The table below lists the electron affinity, ionisation energy and minimum direct gap of 8 films with (10-10) faces, all calculated with PBE0@PBE in GPAW 26.7.0. The crystal structures used here had been relaxed beforehand with PBE.

<table>
<tr><th>crystal</th><th>crystal structure</th><th>film</th><th>electron affinity (eV)</th><th>ionisation energy (eV)</th><th>minimum direct gap (eV)</th></tr>
<tr><td>GaAs(10-10)</td><td>wurtzite</td><td>7.0 Å</td><td>3.285</td><td>5.7</td><td>2.46</td></tr>
<tr><td>MgCd2O3(10-10)</td><td>P-3m1</td><td>5.6 Å</td><td>4.575</td><td>7.1</td><td>2.58</td></tr>
<tr><td>CdS(10-10)</td><td>wurtzite</td><td>18.1 Å</td><td>4.117</td><td>7.0</td><td>2.88</td></tr>
<tr><td>ZnO(10-10)</td><td>–</td><td>11 Å, Zn at the surface</td><td>4.555</td><td>7.8</td><td>3.21</td></tr>
<tr><td>AlP(10-10)</td><td>wurtzite</td><td>10.1 Å</td><td>3.269</td><td>6.5</td><td>3.40</td></tr>
<tr><td>C(10-10)</td><td>P6_3/mmc</td><td>8.7 Å, H-capped</td><td>0.477</td><td>4.0</td><td>3.54</td></tr>
<tr><td>Al5GaN6(10-10)</td><td>P31m</td><td>4.7 Å</td><td>2.822</td><td>6.7</td><td>3.84</td></tr>
<tr><td>AlGa5N6(10-10)</td><td>P31m</td><td>14.4 Å</td><td>3.260</td><td>7.2</td><td>3.90</td></tr>
</table>

If we order the crystals by electron affinity, the minimum direct gap mostly falls along the list. A case that runs against it is ZnO(10-10), whose electron affinity of 4.555 eV exceeds the 3.285 eV of GaAs(10-10), while its minimum direct gap of 3.21 eV is larger than the value for GaAs(10-10), 2.46 eV. Comparing AlGa5N6(10-10) with C(10-10) gives a further exception. With an electron affinity of 3.260 eV, AlGa5N6(10-10) lies above C(10-10) at 0.477 eV, so AlGa5N6(10-10) has the larger electron affinity. Even so, its minimum direct gap of 3.90 eV is larger than the 3.54 eV found for C(10-10). Look at GaAs(10-10) (electron affinity 3.285 eV, minimum direct gap 2.46 eV) and AlGa5N6(10-10) (electron affinity 3.260 eV, minimum direct gap 3.90 eV): close in the one, clearly apart in the other.